## Transverse speed of sound, elastic constant C44, volume per atom and longitudinal speed of sound of crystals of two elements

We calculated the transverse speed of sound, elastic constant C44, volume per atom and longitudinal speed of sound of 9 crystals of two elements with Tersoff, using LAMMPS 22 Jul 2025, and collect the values below.

| crystal | structure | transverse speed of sound (km/s) | C44 (GPa) | volume per atom (Å³) | longitudinal speed of sound (km/s) |
|---|---|---|---|---|---|
| GaAs | zinc blende | 2.7 | 39 | 22.58 | 4.848 |
| ZnO | wurtzite | 2.9 | 43 | 11.79 | 6.041 |
| SiGe9 | I-4m2 | 3.4 | 67 | 22.35 | 5.529 |
| SiGe9 | R3m | 3.4 | 53 | 22.35 | 5.529 |
| SiGe | P-3m1 | 3.8 | 50 | 21.28 | 6.407 |
| Si9Ge5 | R3m | 4.0 | 49 | 20.91 | 6.827 |
| Si11Ge3 | R3m | 4.2 | 47 | 20.56 | 7.335 |
| Si9Ge | I-4 | 4.4 | 69 | 20.27 | 7.885 |
| Si13Ge | R3m | 4.5 | 46 | 20.21 | 8.036 |

Of all entries, GaAs has the largest volume per atom, 22.58 Å³, and ZnO the smallest, 11.79 Å³. Crystals with a higher longitudinal speed of sound mostly have a smaller volume per atom. Si11Ge3 and ZnO go against this tendency. Si11Ge3 has the higher longitudinal speed of sound (7.335 km/s against 6.041 km/s), yet its volume per atom, 20.56 Å³, is larger than that of ZnO, 11.79 Å³.